Using the unnamed code at the r2SCAN level, we obtain the substitution energy and maximum atomic spin moment for 9 silver-doped crystals. The table below summarizes them.

\begin{tabular}{lrrrr}
\hline
crystal & crystal structure & defect & substitution energy (eV) & max. spin moment of an atom (μB) \\
\hline
VPt3 & Cu3Au type & Ag-doped, cell of 32 atoms & 1.094 & 1.811 \\
MgMoO4 & C2/m & Ag-doped, cell of 24 atoms & 6.840 & 0.492 \\
MgTi2O5 & Cmcm & Ag-doped, cell of 48 atoms & 7.093 & 0.481 \\
Zn2SiSnO6 & R3 & Ag-doped, cell of 40 atoms & 4.051 & 0.410 \\
GaN & zinc blende & Ag-doped, cell of 32 atoms & 5.983 & 0.361 \\
Ge2SnO6 & C2 & Ag-doped, cell of 36 atoms & 7.785 & 0.320 \\
CaZnO2 & P3m1 & Ag-doped, cell of 48 atoms & 6.490 & 0.297 \\
MgS & P6\_3mc & Ag-doped, cell of 32 atoms & 4.176 & 0.215 \\
HfPbO3 & R3c & Ag-doped, cell of 30 atoms & 3.300 & 0.185 \\
\hline
\end{tabular}

The maximum atomic spin moment does not follow the substitution energy in any evident way here. The mean substitution energy is 5.926 eV among the 6 crystals that contain oxygen and 3.751 eV among the others.